For this sheet I ran WC calculations in SIESTA 5.4.2 on 13 crystals that contain nitrogen. The table gives the resulting volume per atom and formation energy. I did not calculate the mean atomic mass. It is fixed by the chemical formula alone.

| crystal | structure | volume per atom (Å³) | formation energy (eV/atom) | mean atomic mass (u) |
|---|---|---|---|---|
| Ti6CN5 | P-3m1 | 9.49 | −2.0175 | 30.77 |
| HfTi2N3 | C2/m | 10.20 | −2.1463 | 52.71 |
| Zn2SiGeN4 | Pc | 10.91 | −0.7297 | 35.94 |
| HfNbN2 | Imma | 11.06 | −1.7777 | 74.85 |
| HfN | rock salt | 11.45 | −2.1441 | 96.25 |
| Hf6CN5 | P-3m1 | 11.60 | −2.0058 | 96.08 |
| Ta3N5 | Cmcm | 12.74 | −1.4182 | 76.61 |
| Y3InN4 | R-3m | 13.98 | −1.5930 | 54.70 |
| YN | WC type | 14.49 | −1.6229 | 51.46 |
| CdCN2 | I-42d | 16.75 | 0.0815 | 38.11 |
| Al4In2As3N3 | Cm | 17.69 | −0.5222 | 50.36 |
| In2PN | P3m1 | 20.58 | 0.0061 | 68.66 |
| Ca2InN | Cmcm | 21.45 | −0.9593 | 52.25 |

In most cases, the crystal with the larger volume per atom also has the higher formation energy. Not every pair follows this. For YN the volume per atom is 14.49 Å³ and for Zn2SiGeN4 it is 10.91 Å³, so YN has the larger volume per atom, yet the formation energy of YN, −1.6229 eV/atom, is lower than that of Zn2SiGeN4, −0.7297 eV/atom. The volume per atom is nearly the same for Zn2SiGeN4 and HfNbN2 (10.91 Å³ and 11.06 Å³), yet their formation energies differ clearly: −0.7297 eV/atom and −1.7777 eV/atom. Averaged over the 4 crystals that contain hafnium, the formation energy is −2.0185 eV/atom. The remaining crystals average −0.9750 eV/atom. The formation energy ranges from −2.1463 eV/atom for HfTi2N3 up to 0.0815 eV/atom for CdCN2.